I calculated the density and volume per atom of 14 crystals with the half-Heusler structure with PBE, using VASP 6.6.1, and collected the results in the following table. The column with the mean atomic mass was added from the formulas and was not an output of the calculations.

```json
[
  {"crystal": "CdPtPb", "density (g/cm³)": 11.724, "mean atomic mass (u)": 171.56, "volume per atom (Å³)": 24.3},
  {"crystal": "TiPtSn", "density (g/cm³)": 9.939, "mean atomic mass (u)": 120.55, "volume per atom (Å³)": 20.1},
  {"crystal": "TaCoSb", "density (g/cm³)": 11.309, "mean atomic mass (u)": 120.55, "volume per atom (Å³)": 17.7},
  {"crystal": "TiPtGe", "density (g/cm³)": 9.763, "mean atomic mass (u)": 105.19, "volume per atom (Å³)": 17.9},
  {"crystal": "ScAuGe", "density (g/cm³)": 8.419, "mean atomic mass (u)": 104.85, "volume per atom (Å³)": 20.7},
  {"crystal": "ScNiBi", "density (g/cm³)": 8.455, "mean atomic mass (u)": 104.21, "volume per atom (Å³)": 20.5},
  {"crystal": "YCdPd", "density (g/cm³)": 6.871, "mean atomic mass (u)": 102.58, "volume per atom (Å³)": 24.8},
  {"crystal": "MnAuSi", "density (g/cm³)": 8.617, "mean atomic mass (u)": 93.33, "volume per atom (Å³)": 18.0},
  {"crystal": "TiPtSi", "density (g/cm³)": 8.779, "mean atomic mass (u)": 90.34, "volume per atom (Å³)": 17.1},
  {"crystal": "YNiSb", "density (g/cm³)": 6.945, "mean atomic mass (u)": 89.79, "volume per atom (Å³)": 21.5},
  {"crystal": "LiCdAs", "density (g/cm³)": 5.059, "mean atomic mass (u)": 64.76, "volume per atom (Å³)": 21.3},
  {"crystal": "TiCoAs", "density (g/cm³)": 6.850, "mean atomic mass (u)": 60.57, "volume per atom (Å³)": 14.7},
  {"crystal": "LiCdP", "density (g/cm³)": 4.330, "mean atomic mass (u)": 50.11, "volume per atom (Å³)": 19.2},
  {"crystal": "CaMgSi", "density (g/cm³)": 2.002, "mean atomic mass (u)": 30.82, "volume per atom (Å³)": 25.6}
]
```

I found that a higher density usually went together with a higher mean atomic mass. The trend was broken by TiPtSi and ScAuGe: although the density of TiPtSi (8.779 g/cm³) was higher than that of ScAuGe (8.419 g/cm³), its mean atomic mass (90.34 u) was lower than that of ScAuGe (104.85 u). The lower density of ScAuGe came from the space its atoms occupied. Its volume per atom was 20.7 Å³, compared with 17.1 Å³ for TiPtSi, and this outweighed the higher atomic mass. The density increased steadily along the series TiPtSi 8.779 g/cm³, TiPtGe 9.763 g/cm³, TiPtSn 9.939 g/cm³, in which one element moved down its group.